## Density and volume per atom for a set of crystals of three elements

For 8 crystals of three elements, the table gives density and volume per atom. The values come from PET-OMAD-S calculations that I run in UPET 0.3.1. The column with the mean atomic mass needs no calculation beyond the formula.

| crystal | mean atomic mass (u) | density (g/cm³) | volume per atom (Å³) |
|---|---|---|---|
| Ti3MoSi4 (Pm) | 43.99 | 5.118 | 14.3 |
| LiAlSn (half-Heusler) | 50.88 | 3.911 | 21.6 |
| Cu12As4S13 (I-43m) | 51.00 | 4.841 | 17.5 |
| HfSn3O8 (P2) | 55.22 | 7.662 | 12.0 |
| CuSbS2 (R-3m) | 62.36 | 5.751 | 18.0 |
| ScCu3Se3 (R-3) | 67.50 | 6.301 | 17.8 |
| ScPbS2 (P4/mmm) | 79.07 | 6.080 | 21.6 |
| SnPb3S4 (Cmmm) | 108.57 | 7.157 | 25.2 |

The density ranges from 3.911 g/cm³ for LiAlSn up to 7.662 g/cm³ for HfSn3O8. Crystals with a higher density mostly have a higher mean atomic mass as well, though not without exception.

HfSn3O8 and ScPbS2 go against this: HfSn3O8 has the higher density (7.662 g/cm³ against 6.080 g/cm³), yet its mean atomic mass is lower, 55.22 u against 79.07 u. The lower density of ScPbS2 comes from the room its atoms take up. They occupy 21.6 Å³ each, while those of HfSn3O8 occupy 12.0 Å³, and this more than offsets the heavier atoms of ScPbS2.